Each row gives the calculated maximum shift of a host atom, defect formation energy and maximum gap near the Fermi level of one of 11 point defects in crystals that contain germanium (PBEsol, GPAW).

| crystal | crystal structure | defect | max. shift of a host atom (Å) | defect formation energy (eV) | max. gap near the Fermi level (eV) |
|---|---|---|---|---|---|
| SiGe | Pm | H interstitial, cell of 33 atoms | 0.5 | 1.35 | 0.20 |
| ScGeBiTe4 | – | Ge-on-Te antisite (next to 3 Bi and 3 Ge), sheet, cell of 28 atoms | 0.3 | 1.72 | 0.77 |
| Ge2SiN4 | Imma | Si vacancy, cell of 27 atoms | 0.7 | 8.93 | 1.80 |
| Si3Ge | R3m | F interstitial, cell of 33 atoms | 0.3 | -1.54 | 0.49 |
| BaSrZrGeO6 | F-43m | Sr vacancy, cell of 39 atoms | 0.1 | 8.57 | 4.05 |
| Ge3TeSeS | P3m1 | Te-on-Se antisite, cell of 24 atoms | 0.1 | 0.45 | 0.21 |
| Si8Ge7C | C2 | Si-on-Ge antisite (site 2 of 4), cell of 32 atoms | 0.0 | -0.02 | 0.23 |
| SiGe3C4 | Cm | Ge-on-C antisite (site 2 of 4), cell of 32 atoms | 0.3 | 3.74 | 0.95 |
| Ge2SnTe2Se | P3m1 | Sn vacancy, cell of 23 atoms | 0.3 | 0.89 | 0.31 |
| Ge2TeSe | Cm | Te-on-Se antisite (site 2 of 3), cell of 36 atoms | 0.1 | 0.37 | 0.21 |
| Si3GeSn2N8 | Pm | Si vacancy (site 3 of 3), cell of 27 atoms | 1.0 | 9.67 | 0.82 |

The defect formation energy is highest for the Si vacancy in Si3GeSn2N8, at 9.67 eV, and lowest for the F interstitial in Si3Ge, at -1.54 eV. Broadly, defect formation energy and maximum gap near the Fermi level rise together, so a higher defect formation energy usually means a larger maximum gap near the Fermi level.

Compare the H interstitial in SiGe and the F interstitial in Si3Ge: the defect formation energy is 1.35 eV against -1.54 eV, so higher for the H interstitial in SiGe, but the maximum gap near the Fermi level of the H interstitial in SiGe, 0.20 eV, is smaller than the 0.49 eV of the F interstitial in Si3Ge. For the 4 crystals that contain tellurium, the defect formation energy averages 0.86 eV. For the others it averages 4.39 eV. Defects are neutral, and the pure elements serve as the source and sink of atoms.